Results for crystals that contain lithium: density and volume per atom

Here we have 12 crystals that contain lithium. Their density and volume per atom were computed with PBE, using VASP. With PBE, volumes usually come out a little too large, so densities come out a little too low.

```
crystal,structure,density (g/cm³),volume per atom (Å³)
Li4C2F,P4/mmm,1.6,10.2
LiBe,P-1,1.3,10.6
Li2GaC6,F-43m,2.4,12.1
LiF2,P3m1,2.1,12.1
Li4Si,R3m,1.2,16.0
LiAl4O,Cmmm,2.0,17.7
Li2TlB,P4/mmm,5.3,17.8
LiWS3,P6/mmm,5.1,18.8
Li3ReBi,Pm-3m,6.3,22.0
Li3FeSb,Pm-3m,2.6,25.3
LiY,CsCl type,3.1,25.7
LiBi3,P4/mmm,8.1,32.4
```

- The density and the volume per atom tend to go up together: where the density is higher, the volume per atom is mostly larger as well.
- The tendency does not hold for Li2TlB compared with Li3FeSb. Although the density of Li2TlB is higher, at 5.3 g/cm³ against 2.6 g/cm³, its volume per atom of 17.8 Å³ is smaller than the 25.3 Å³ of Li3FeSb.
- The same thing happens with Li4C2F and Li4Si. Here Li4C2F has the higher density, 1.6 g/cm³ against 1.2 g/cm³, yet its volume per atom is smaller: 10.2 Å³ for Li4C2F and 16.0 Å³ for Li4Si.
- Density is the mean atomic mass divided by the volume per atom. With mass in u and volume in Å³, multiply by 1.6605 to get g/cm³.
- The density runs from 1.2 g/cm³ for Li4Si up to 8.1 g/cm³ for LiBi3.